Listed below are 9 crystals of two elements with their Fermi velocities, as calculated with SCAN in GPAW 26.7.0. The crystal structures had been relaxed beforehand with r2SCAN+D3(BJ). The mean atomic mass listed for each crystal followed from its formula and was not computed.

```
crystal             mean atomic mass (u)  mean Fermi velocity (×10⁵ m/s)
GaTe (zinc blende)                 98.66                            4.33
ZrSe2 (fluorite)                   83.06                            3.34
BiI (P6_3/mmc)                    167.94                            4.77
TaO2 (CdI2 type)                   70.98                            3.12
TiSe2 (CdI2 type)                  68.60                            3.23
GaTe (NiAs type)                   98.66                           10.08
ZrTe2 (CdI2 type)                 115.47                            3.97
BiI (CsCl type)                   167.94                            8.07
BiI (rock salt)                   167.94                           11.12
```

A higher Fermi velocity mostly went together with a higher mean atomic mass. An exception was GaTe (NiAs type): its Fermi velocity of 10.08 ×10⁵ m/s was higher than the 4.77 ×10⁵ m/s of BiI (P6_3/mmc), yet its mean atomic mass, 98.66 u, was lower than that of BiI (P6_3/mmc), 167.94 u. The 3 crystals that contain iodine had a mean Fermi velocity of 7.99 ×10⁵ m/s, the others a mean of 4.68 ×10⁵ m/s.